# Computed outward shift of the neighbours and defect formation energy for a set of lithium vacancies

Calculations with PBEsol in VASP 6.6.1 yielded the outward shift of the neighbours and defect formation energy of 14 lithium vacancies, which are listed below.

| crystal | crystal structure | defect | mean outward shift of neighbours (Å) | defect formation energy (eV) |
|---|---|---|---|---|
| Li2Si | R-3m | Li vacancy (11-fold site), cell of 23 atoms | -0.08 | 0.89 |
| Li6BiSb | R-3m | Li vacancy (next to 1 Bi, 10 Li and 3 Sb), −0.5% biaxial strain in the (0001) plane, cell of 31 atoms | -0.17 | 1.04 |
| Li2S | antifluorite | Li vacancy, cell of 47 atoms | 0.12 | 1.35 |
| LiAlO2 | R-3m | Li vacancy, −0.75% biaxial strain in the (0001) plane, cell of 27 atoms | 0.05 | 5.02 |
| LiCl | Immm | Li vacancy, −2% biaxial strain in the (110) plane, cell of 31 atoms | 0.05 | 4.78 |
| Li3TaO4 | I-43m | Li vacancy, cell of 31 atoms | 0.07 | 5.04 |
| Li4CdP2 | R-3m | Li vacancy (6-fold site), cell of 27 atoms | -0.08 | 2.04 |
| LiC6 | P6/mmm | Li vacancy, cell of 41 atoms | -0.02 | 0.28 |
| LiO | P-62m | Li vacancy (site 2 of 2), cell of 35 atoms | 0.09 | 3.25 |
| Li2NbBiO6 | R3 | Li vacancy (site 2 of 2), cell of 39 atoms | 0.11 | 5.43 |
| LiAg3 | P6_3/mmc | Li vacancy, cell of 23 atoms | -0.02 | 0.98 |
| Li2InAg | F-43m | Li vacancy (next to 4 In and 4 Li), cell of 31 atoms | -0.11 | 1.01 |
| Li3VO4 | Pmn2_1 | Li vacancy (site 1 of 2), cell of 31 atoms | 0.16 | 5.46 |
| Sr4LiMg | I422 | Li vacancy, cell of 23 atoms | 0.01 | 0.41 |

The outward shift of the neighbours tends to be larger where the defect formation energy is higher, although the trend is not strict. An exception is the Li vacancy in Li6BiSb: its defect formation energy (1.04 eV) is higher than that of the Li vacancy in LiC6 (0.28 eV), yet its outward shift of the neighbours (-0.17 Å) is smaller than that of the Li vacancy in LiC6 (-0.02 Å). Of all entries, the Li vacancy in Li3VO4 shows the largest outward shift of the neighbours, 0.16 Å, and the Li vacancy in Li6BiSb the smallest, -0.17 Å. Defect energies are reported for neutral defects, with the pure elements as the reservoirs for the exchanged atoms.